Table of minimum direct gap and effective electron mass for crystals of three elements

The values in the table are computed ones: the minimum direct gap and effective electron mass of 10 crystals of three elements, from revPBE+D3 runs in SIESTA 5.4.2. The mean atomic mass in the table is not a result of the calculations but follows directly from the formula.

```
crystal            mean atomic mass (u)  minimum direct gap (eV)  electron mass (mₑ)
Li2CO3 (P6_3/m)                      12                     5.42                 1.5
Li2AuCl3 (Cmcm)                      53                     2.13                 0.7
Na2CO3 (C2/m)                        18                     4.20                 0.6
Sr2CaO3 (P-3m1)                      44                     3.61                 0.5
Al4GeO8 (C2/m)                       24                     3.73                 0.4
NaInO2 (R-3m)                        42                     2.05                 0.3
AlInO3 (Cm)                          38                     1.94                 0.3
In4GeO8 (C2/m)                       51                     0.99                 0.2
GeSnO4 (I4_1md)                      43                     0.36                 0.1
Zn2CdTe3 (C222_1)                   104                     1.21                 0.1
```

There is a tendency in the table: a larger minimum direct gap mostly comes with a larger effective electron mass. The tendency does not hold for Al4GeO8 and Li2AuCl3. The minimum direct gap of Al4GeO8 is larger, 3.73 eV compared with 2.13 eV, but its effective electron mass, 0.4 mₑ, is smaller than that of Li2AuCl3, 0.7 mₑ.